Crystals of space group R3m and their computed maximum zone-centre phonon frequency without LO shift, minimum optical phonon frequency, effective hole mass and volume per atom

These are my PBEsol results from VASP 6.6.1 for 6 crystals of space group R3m, listing the maximum zone-centre phonon frequency without LO shift, minimum optical phonon frequency, effective hole mass and volume per atom of each.

```
crystal     max. phonon at Γ, no LO shift (cm⁻¹)  min. optical phonon at Γ (cm⁻¹)  hole mass (mₑ)  volume per atom (Å³)
NbAu3Te3Se                                   269                            37.00            0.27                  28.9
MgZn4SeS4                                    387                            39.17            0.40                  20.5
MgZn3O4                                      596                            69.06            0.57                  11.9
Mg3Al2O6                                     740                            81.99            2.79                  10.5
ScBN2                                        978                           165.03            2.60                   9.8
VGa3O7                                       997                            40.05            2.03                  12.0
```

Ranked by minimum optical phonon frequency, the crystals come out in precisely the reverse of their ranking by volume per atom. Averaged over the 3 crystals that contain oxygen, the volume per atom is 11.5 Å³. For the rest it is 19.7 Å³. The volume per atom ranges from 9.8 Å³ for ScBN2 up to 28.9 Å³ for NbAu3Te3Se.